## Computed mean nearest-neighbour distance and density for a set of crystals of space group P6_3mc

Calculated values of the mean nearest-neighbour distance and density are presented for 8 crystals of space group P6_3mc. The calculations were carried out with VASP 6.6.1 at the PBEsol level. Values of the mean atomic mass are derived from the formula rather than from the calculations.

<table>
<tr><th>crystal</th><th>mean nearest-neighbour distance (Å)</th><th>mean atomic mass (u)</th><th>density (g/cm³)</th></tr>
<tr><td>TaVC2</td><td>1.99</td><td>64.0</td><td>8.860</td></tr>
<tr><td>BaReO3</td><td>2.16</td><td>74.3</td><td>8.068</td></tr>
<tr><td>HgSe</td><td>2.66</td><td>139.8</td><td>7.999</td></tr>
<tr><td>YAgSn</td><td>2.86</td><td>105.2</td><td>7.621</td></tr>
<tr><td>GaIn3N4</td><td>2.02</td><td>58.8</td><td>6.795</td></tr>
<tr><td>NbInC2</td><td>2.05</td><td>57.9</td><td>6.311</td></tr>
<tr><td>AlGa2Sb3</td><td>2.65</td><td>88.6</td><td>5.106</td></tr>
<tr><td>Mg2CdO3</td><td>2.00</td><td>34.8</td><td>4.351</td></tr>
</table>

The mean nearest-neighbour distance is largest for YAgSn, at 2.86 Å, and smallest for TaVC2, at 1.99 Å. On the whole, the data show a positive tendency, with a higher mean atomic mass mostly found alongside a larger mean nearest-neighbour distance. NbInC2 and TaVC2 run counter to this tendency. The mean nearest-neighbour distance of NbInC2 (2.05 Å) exceeds that of TaVC2 (1.99 Å), whereas the mean atomic mass of NbInC2 (57.9 u) is lower than that of TaVC2 (64.0 u). HgSe and AlGa2Sb3 have nearly the same mean nearest-neighbour distance (2.66 Å and 2.65 Å) but clearly different values of the mean atomic mass (139.8 u and 88.6 u).